## Worked example: Young's modulus, lattice parameter a and transverse speed of sound of crystals with the Heusler structure

We start with a table of 16 crystals with the Heusler structure. Its columns show the Young's modulus, lattice parameter a and transverse speed of sound, each calculated with UPET 0.3.1 at the PET-OMAD-S level.

```
crystal	Young's modulus (GPa)	a (Å)	transverse speed of sound (km/s)
LuPd2Pb	67.1	6.7209	1.36
YPd2Pb	71.3	6.7800	1.54
Y2ZnHg	75.3	7.2020	1.91
MgScAg2	79.2	6.6530	2.15
Y2ZnCu	81.9	6.9521	2.28
Y2AgAu	82.1	7.1180	1.86
LuPd2Sn	86.1	6.6213	1.64
Sc2ZnCd	86.7	6.8020	2.43
LiAlAg2	86.8	6.2374	2.19
ScGaCu2	95.4	6.0993	2.23
TiInCu2	117.4	6.1633	2.31
LiAl2Pd	118.8	6.0474	3.01
LiAl2Pt	132.0	6.0371	2.55
LiAl2Ru	145.2	5.9715	3.33
VInFe2	209.6	5.8874	2.95
NbWMo2	242.2	6.3327	2.72
```

Of the crystals in the table, LiAl2Ru has the highest transverse speed of sound, at 3.33 km/s, and LuPd2Pb has the lowest, at 1.36 km/s. The transverse speed of sound and the Young's modulus tend to rise together in this table, although not without exception. Compared with LuPd2Sn, MgScAg2 has the higher transverse speed of sound (2.15 km/s against 1.64 km/s), yet its Young's modulus of 79.2 GPa is lower than the 86.1 GPa of LuPd2Sn. Among the crystals in the table, 4 contain lithium. Their mean transverse speed of sound is 2.77 km/s, whereas the mean for the others is 2.12 km/s.